# Results of a calculation of Poisson's ratio, bulk modulus and longitudinal speed of sound for crystals that contain magnesium

The following table gives calculated values of Poisson's ratio, bulk modulus and longitudinal speed of sound for 9 crystals that contain magnesium. The calculations were carried out in UPET at the PET-OMat-S level. The column giving the mean atomic mass is determined by the formula of each crystal rather than by the calculations.

| crystal | structure | Poisson's ratio | mean atomic mass (u) | bulk modulus (GPa) | longitudinal speed of sound (km/s) |
|---|---|---|---|---|---|
| La2MgAu2Sn | P3m1 | 0.381 | 135.80 | 56 | 3.000 |
| MgMn3Te4 | P-43m | 0.363 | 87.44 | 38 | 3.494 |
| Mg6SnAs | Amm2 | 0.362 | 42.43 | 37 | 4.093 |
| Mg2CdC3N6 | C2/m | 0.338 | 23.42 | 90 | 6.434 |
| MgCdHg2Te3S | Amm2 | 0.335 | 119.09 | 36 | 3.026 |
| BaSrMgReO6 | F-43m | 0.273 | 53.15 | 128 | 5.725 |
| MgZnO2 | P4/mmm | 0.262 | 30.42 | 153 | 7.264 |
| Mg3ZnSi2Ge2N8 | P1 | 0.248 | 28.24 | 162 | 8.411 |
| KMgAs | P4/nmm | 0.223 | 46.11 | 26 | 4.224 |

Of all the crystals listed, Mg3ZnSi2Ge2N8 shows the highest bulk modulus (162 GPa) and KMgAs the lowest (26 GPa). The bulk modulus and the longitudinal speed of sound broadly rise together: crystals whose bulk modulus is higher usually also have a higher longitudinal speed of sound. An exception to the trend appears when La2MgAu2Sn is compared with KMgAs. The bulk modulus of La2MgAu2Sn, 56 GPa, is higher than that of KMgAs, 26 GPa, and still its longitudinal speed of sound is lower, 3.000 km/s against 4.224 km/s.